I ran 11 crystals that contain aluminium through GPAW at the revPBE level. The table gives their band gap and effective electron mass.

| crystal | structure | band gap (eV) | electron mass (mₑ) |
|---|---|---|---|
| LaLuAl2O6 | R32 | 4.9 | 1.99 |
| LaYAl2O6 | R32 | 4.6 | 1.44 |
| CaHfAl2O6 | P4/mmm | 2.2 | 0.61 |
| BaHfAl2O6 | P4/mmm | 2.1 | 0.58 |
| ScAl2GaO6 | R3 | 4.1 | 0.42 |
| YAl2GaO6 | R3 | 3.9 | 0.38 |
| LuAl2GaO6 | R3 | 3.5 | 0.35 |
| LaAl2BiO6 | R32 | 2.6 | 0.34 |
| BaAlSiH | P3m1 | 0.7 | 0.29 |
| GaAlP2 | P3m1 | 1.5 | 0.15 |
| Al3GaSb3As | R3m | 0.3 | 0.12 |

LaLuAl2O6 has the largest effective electron mass, at 1.99 mₑ. Al3GaSb3As has the smallest, at 0.12 mₑ. Crystals with a larger effective electron mass mostly have a larger band gap as well. It's a tendency, not a rule. Compare CaHfAl2O6 with YAl2GaO6. CaHfAl2O6 has a larger effective electron mass (0.61 mₑ against 0.38 mₑ). Its band gap, though, is smaller: 2.2 eV against 3.9 eV. BaHfAl2O6 and LuAl2GaO6 are another exception. BaHfAl2O6 has the larger effective electron mass, 0.58 mₑ against 0.35 mₑ. Still, its band gap is smaller, 2.1 eV against 3.5 eV. The 3 crystals that contain lanthanum have a mean effective electron mass of 1.26 mₑ. The others average 0.36 mₑ.